The following table gives mean nearest-neighbour distance and density for 9 crystals of space group P3m1 that contain sulfur, as calculated by GPAW 26.7.0 at the PBE+D3(BJ) level. The mean atomic mass is not a calculated result. It follows from the chemical formula.

```
crystal     mean nearest-neighbour distance (Å)  mean atomic mass (u)  density (g/cm³)
W3MoSe5S3                                2.4707                  94.9              8.4
VWTe2S2                                  2.4885                  92.4              7.6
Mo4Se5S3                                 2.4743                  72.9              6.5
Ti2TeSe2S                                2.5448                  68.9              5.3
HfTi4Se7S3                               2.5154                  67.9              5.5
Ti2Re2SeS7                               2.4123                  64.3              6.0
BeCd2SeS2                                2.3538                  62.8              4.7
V2TeSeS2                                 2.4382                  62.1              5.5
TiSn2SeS5                                2.5378                  58.3              4.5
```

Of all entries, Ti2TeSe2S has the largest mean nearest-neighbour distance, at 2.5448 Å, and BeCd2SeS2 the smallest, at 2.3538 Å. There is no evident relation between density and mean nearest-neighbour distance among these crystals.